## Point defects in crystals that contain cobalt: density of states near the Fermi level and defect formation energy

The table below lists the density of states near the Fermi level and defect formation energy of 10 point defects in crystals that contain cobalt, all calculated with PBEsol in VASP.

| crystal | crystal structure | defect | DOS within 0.4 eV of the Fermi level (states/eV per atom) | defect formation energy (eV) |
|---|---|---|---|---|
| CoIrSi4 | P4/mmm | Ir vacancy, cell of 23 atoms | 0.33 | 2.98 |
| Mn2GaCo4Si | R-3m | Mn-on-Si antisite, cell of 32 atoms | 0.50 | 2.17 |
| Co3S4 | Fd-3m | Co interstitial, cell of 29 atoms | 0.57 | 0.40 |
| Al3CoRhRu | Amm2 | Al vacancy (next to 6 Al, 2 Co, 2 Rh and 4 Ru), cell of 23 atoms | 0.60 | 4.43 |
| Co5Pd | Cm | Pd-on-Co antisite (site 2 of 5), cell of 36 atoms | 0.93 | 0.22 |
| FeCo | Cmmm | Fe-on-Co antisite, cell of 32 atoms | 0.94 | -0.16 |
| FeCoNi6 | P4/mmm | Co-on-Ni antisite (next to 4 Fe and 8 Ni), cell of 32 atoms | 1.15 | 0.02 |
| ZrCo2 | cubic Laves | N interstitial, cell of 25 atoms | 1.15 | -0.34 |
| Co5Ni4 | I4/mmm | Co vacancy (next to 8 Co and 4 Ni), cell of 26 atoms | 1.15 | 1.88 |
| MnCoNi6 | P4/mmm | N interstitial, cell of 33 atoms | 1.21 | 0.18 |

The density of states near the Fermi level and the defect formation energy tend to move in opposite directions here. Where the density of states near the Fermi level is higher, the defect formation energy is usually lower. The Al vacancy in Al3CoRhRu and the Mn-on-Si antisite in Mn2GaCo4Si go against it. The density of states near the Fermi level of the Al vacancy in Al3CoRhRu is higher than that of the Mn-on-Si antisite in Mn2GaCo4Si (0.60 states/eV per atom and 0.50 states/eV per atom), but the defect formation energy of the Al vacancy in Al3CoRhRu is higher: 4.43 eV compared with 2.17 eV. A further case is the Co vacancy in Co5Ni4 versus the Pd-on-Co antisite in Co5Pd: with 1.15 states/eV per atom against 0.93 states/eV per atom, the Co vacancy in Co5Ni4 has a higher density of states near the Fermi level, but with 1.88 eV against 0.22 eV, its defect formation energy is higher. The Al vacancy in Al3CoRhRu has the highest defect formation energy in the table (4.43 eV), and the N interstitial in ZrCo2 has the lowest defect formation energy (-0.34 eV).

All defects here are neutral. Their energies assume atoms are exchanged with the pure elements.